The table below gives the ionisation energy, electron affinity and minimum direct gap of 12 films with (110) faces, calculated with LDA in Quantum ESPRESSO.

| crystal | crystal structure | film | ionisation energy (eV) | electron affinity (eV) | minimum direct gap (eV) |
|---|---|---|---|---|---|
| PbSe(110) | rock salt | 17.4 Å | 4.799 | 4.2 | 0.56 |
| InSb(110) | – | 9 Å, Sb at the surface | 4.749 | 4.1 | 0.78 |
| Pb2SeS(110) | P4/mmm | 11.9 Å | 4.571 | 3.7 | 0.88 |
| KNa2TlH4(110) | – | 10 Å, Tl at the surface | 3.696 | 2.3 | 1.50 |
| Mg3ZnS4(110) | P4/mmm | 7.6 Å | 5.359 | 4.2 | 1.65 |
| Ga3B2N5(110) | – | 8 Å, B at the surface | 6.245 | 4.9 | 1.66 |
| MgZnO2(110) | P4/mmm | 12.6 Å | 4.767 | 3.3 | 2.92 |
| MgO(110) | – | 8 Å, Mg at the surface | 5.756 | 2.9 | 3.12 |
| SiO2(110) | rutile | 14.7 Å | 8.154 | 4.2 | 3.97 |
| HfO2(110) | rutile | 6.8 Å | 7.822 | 3.9 | 3.97 |
| RbKCl2(110) | P4/mmm | 9.4 Å | 6.283 | 1.5 | 4.82 |
| CaF2(110) | fluorite | 9.4 Å | 6.979 | 1.1 | 5.85 |

The largest minimum direct gap in the table belongs to CaF2(110), at 5.85 eV, and the smallest to PbSe(110), at 0.56 eV. Where the minimum direct gap is larger, the ionisation energy is generally higher too. The tendency does not hold for KNa2TlH4(110) and PbSe(110). Here the crystal with the larger minimum direct gap, KNa2TlH4(110) (1.50 eV against 0.56 eV), has the lower ionisation energy (3.696 eV against 4.799 eV).